For 14 crystals that contain silver, the table gives the formation energy and mean nearest-neighbour distance, as calculated with TPSS in VASP 6.6.1. The mean atomic mass is not a calculated result. It follows from the formula.

```
crystal	structure	formation energy (eV/atom)	mean atomic mass (u)	mean nearest-neighbour distance (Å)
AgPt3	Cu3Au type	0.0181	173	2.8056
AgPt	NiAs type	-0.0476	151	2.7860
AgPt	CsCl type	0.1698	151	2.7581
Ag2AuSn	P3m1	0.0430	133	2.9118
Ag3Pb	Cu3Au type	0.0852	133	3.0315
In2AgSn2	Fmm2	0.0292	115	3.0300
InAg	CsCl type	0.0353	111	2.9885
AgMo	Cmmm	0.4997	102	2.6602
AgMo3	Cu3Au type	0.4028	99	2.8113
ZnAg3	Cu3Au type	-0.0352	97	2.8451
TiAg3	Cu3Au type	0.2164	93	2.9106
MgAgSn	half-Heusler	-0.1405	84	2.8148
Cu3Ag	Cu3Au type	0.0796	75	2.6320
AlAg	CsCl type	0.0318	67	2.7790
```

In this table, formation energy and mean nearest-neighbour distance show no clear relation. Mean formation energy: -0.0228 eV/atom for the 3 crystals that contain tin, 0.1324 eV/atom for the rest. Of all entries, AgMo has the highest formation energy and MgAgSn the lowest: 0.4997 eV/atom and -0.1405 eV/atom.